### Drude plasma energy and mean nearest-neighbour distance for a set of crystals that contain tungsten

Calculated with PBEsol in the unnamed plane-wave code, the Drude plasma energy and mean nearest-neighbour distance of 18 crystals that contain tungsten are summarized in the following table. Some of these crystals exist only on paper, and calculations of this kind cannot tell whether all of them can be made.

```
crystal,Drude plasma energy (eV),mean nearest-neighbour distance (Å)
AlNiWMo (F-43m),4.3,2.629
IrWO4 (Cmmm),3.7,1.965
Pt2WMo (P4/mmm),6.3,2.708
W2Ge3 (I4/mmm),4.8,2.672
TaWC2 (Imm2),4.5,2.191
AlIr2W (P4/mmm),5.8,2.625
RuW (Cmmm),4.9,2.619
CuIr2W (P4/mmm),7.3,2.644
TaWN2 (Imm2),5.4,2.186
TiCuRhW (P4mm),3.7,2.595
TiAlW2 (P4/mmm),5.0,2.663
WC (WC type),3.3,2.191
Ta5W (Cmmm),7.5,2.796
TaW (Cmmm),7.9,2.768
TiCuIrW (P4mm),3.6,2.603
CuIrW2 (Pmm2),5.0,2.686
WMo3 (Immm),8.2,2.716
CuRuW2 (I4/mmm),5.1,2.679
```

With few exceptions, the Drude plasma energy is higher where the mean nearest-neighbour distance is larger. Exceptions do occur. AlNiWMo has a larger mean nearest-neighbour distance than TaWN2 (2.629 Å against 2.186 Å), yet its Drude plasma energy is lower (4.3 eV against 5.4 eV).